**Calculated maximum shift of a host atom and density of states near the Fermi level for lanthanum vacancies**

For 17 lanthanum vacancies, the table reports the maximum shift of a host atom and density of states near the Fermi level. These are calculated values: the unnamed code was used with r2SCAN throughout.

| crystal | crystal structure | defect | max. shift of a host atom (Å) | DOS within 0.4 eV of the Fermi level (states/eV per atom) |
|---|---|---|---|---|
| LaAl2Ge2 | P-3m1 | La vacancy, −1.5% biaxial strain in the (0001) plane, cell of 44 atoms | 0.078 | 0.292 |
| Th3LaZn2 | Fmm2 | La vacancy, cell of 23 atoms | 0.254 | 1.147 |
| LaMgGa | P-62m | La vacancy, cell of 26 atoms | 0.154 | 0.495 |
| LaGa3Cu | I4mm | La vacancy, cell of 24 atoms | 0.106 | 0.359 |
| LaH2 | fluorite | La vacancy, cell of 47 atoms | 0.306 | 0.286 |
| La2Al2I | P6_3/mmc | La vacancy, cell of 39 atoms | 0.037 | 0.451 |
| La3Pt3Bi4 | I-43d | La vacancy, cell of 39 atoms | 0.187 | 0.758 |
| La4Mg3Zn | Im-3m | La vacancy, cell of 31 atoms | 0.201 | 0.988 |
| LaYAl6 | P-6m2 | La vacancy, cell of 47 atoms | 0.309 | 0.360 |
| LaIr3B2 | P6/mmm | La vacancy, cell of 35 atoms | 0.395 | 0.358 |
| La3AlO | Pm-3m | La vacancy, cell of 39 atoms | 0.145 | 0.622 |
| LaS | rock salt | La vacancy, cell of 31 atoms | 0.016 | 0.514 |
| La2C3 | I-43d | La vacancy, cell of 39 atoms | 0.382 | 0.457 |
| La2Ni2Sn | P4/mbm | La vacancy, cell of 29 atoms | 0.297 | 0.690 |
| LaAs | rock salt | La vacancy, cell of 31 atoms | 0.111 | 0.356 |
| LaRu2As2 | I4/mmm | La vacancy, cell of 24 atoms | 0.109 | 0.445 |
| LaAu | Cmcm | La vacancy, −0.5% biaxial strain in the (001) plane, cell of 23 atoms | 0.190 | 0.787 |

Knowing the density of states near the Fermi level of a crystal in this set does not tell you much about its maximum shift of a host atom.